**Table of calculated formation energy and mean nearest-neighbour distance: crystals that contain molybdenum**

For 9 crystals that contain molybdenum, the formation energy and mean nearest-neighbour distance were calculated with TM, using VASP. The results are given in the table below.

```
crystal,formation energy (eV/atom),mean nearest-neighbour distance (Å)
Pd2Mo (I4/mmm),0.06,2.704
Mo3Sn (Pm-3n),-0.07,2.618
PtMo3 (Pm-3n),-0.09,2.562
AlMo3 (Pm-3n),-0.24,2.544
AlIrWMo (Pmmm),-0.25,2.630
W2Mo3N5 (P-6m2),-0.31,2.169
Ta2WMoN4 (Pmm2),-0.76,2.200
VMoB2 (Amm2),-0.78,2.044
NbMoN2 (P-6m2),-0.82,2.197
```

The highest formation energy in the table belongs to Pd2Mo (0.06 eV/atom), and the lowest belongs to NbMoN2 (-0.82 eV/atom). In most cases, a higher formation energy goes together with a larger mean nearest-neighbour distance.

One exception: PtMo3 has a higher formation energy than AlIrWMo (-0.09 eV/atom against -0.25 eV/atom), while the mean nearest-neighbour distance of PtMo3 is smaller (2.562 Å against 2.630 Å). Of the crystals in the table, 3 contain nitrogen. Their mean formation energy is -0.63 eV/atom, while the remaining crystals average -0.23 eV/atom.